# Films that contain mercury: surface energy and mean nearest-neighbour distance

This screening covers 8 films that contain mercury. For each crystal, the surface energy and mean nearest-neighbour distance were computed at the PET-MAD-S 1.6 level using UPET 0.3.1.

| crystal | crystal structure | film | surface energy (J/m²) | mean nearest-neighbour distance (Å) |
|---|---|---|---|---|
| Be2CdHgS4(11-20) | P3m1 | 9.3 Å | 0.08 | 2.23 |
| ZnHg4S5(11-20) | R3m | 4.2 Å | 0.22 | 2.41 |
| ZnHgSe2(11-20) | R3m | 4.1 Å | 0.23 | 2.44 |
| Hg3SeS2(010) | Cm | 6.3 Å | 0.25 | 2.53 |
| CdHgTeS(11-20) | P3m1 | 4.4 Å | 0.16 | 2.54 |
| Mg3HgTe3S(11-20) | P3m1 | 4.5 Å | 0.25 | 2.60 |
| Cd4HgTe5(100) | I-4 | 10.3 Å | 0.47 | 2.72 |
| HgPt3(111) | Cu3Au type | 11.6 Å | 1.15 | 2.80 |

The surface energy of HgPt3(111) is the highest in this set, at 1.15 J/m². At the other end, Be2CdHgS4(11-20) has a surface energy of 0.08 J/m². There is a tendency for surface energy and mean nearest-neighbour distance to move in the same direction. Crystals with a higher surface energy mostly show a larger mean nearest-neighbour distance. ZnHgSe2(11-20) and CdHgTeS(11-20) run against this trend. ZnHgSe2(11-20) has the higher surface energy (0.23 J/m² against 0.16 J/m²). Yet its mean nearest-neighbour distance is smaller, at 2.44 Å against 2.54 Å. Averaged over the 5 crystals that contain sulfur, the surface energy is 0.19 J/m². Averaged over the rest, it is 0.62 J/m².